# Computed mean nearest-neighbour distance, maximum zone-centre phonon frequency without LO shift and density of states near the Fermi level of crystals that contain tin

The table below lists the mean nearest-neighbour distance, maximum zone-centre phonon frequency without LO shift and density of states near the Fermi level of 12 crystals that contain tin. All values were calculated with PBEsol in VASP.

```
crystal,structure,mean nearest-neighbour distance (Å),"max. phonon at Γ, no LO shift (cm⁻¹)",DOS within 0.2 eV of the Fermi level (states/eV per atom)
YTiSn,P4/nmm,2.94,228.1,1.10
SrAg2Sn2,I4/mmm,2.91,174.0,0.33
InAgAuSn,P3m1,2.80,170.7,0.33
InSnTe2,P4/mmm,3.11,103.7,0.43
Cu4PdSn,F-43m,2.56,340.6,0.48
Ni3Sn,Fm-3m,2.53,240.8,0.67
HfNbSn2O6,P4/mmm,2.18,705.7,0.34
Al3Sn,P6_3/mmc,2.91,239.8,0.51
CoSn2,I4/mcm,2.70,230.3,0.49
NiSn,Pnma,2.52,221.9,0.29
Cd3SnTe4,Pm-3m,3.03,122.9,0.21
Ni2AuSn,Cmcm,2.59,233.0,0.53
```

I found that a higher maximum zone-centre phonon frequency without LO shift usually went together with a smaller mean nearest-neighbour distance. This did not hold for Al3Sn and NiSn. The maximum zone-centre phonon frequency without LO shift of Al3Sn was higher, 239.8 cm⁻¹ against 221.9 cm⁻¹, yet its mean nearest-neighbour distance was larger, 2.91 Å against 2.52 Å. The highest maximum zone-centre phonon frequency without LO shift in the table was found for HfNbSn2O6, at 705.7 cm⁻¹, while the lowest maximum zone-centre phonon frequency without LO shift was that of InSnTe2, at 103.7 cm⁻¹.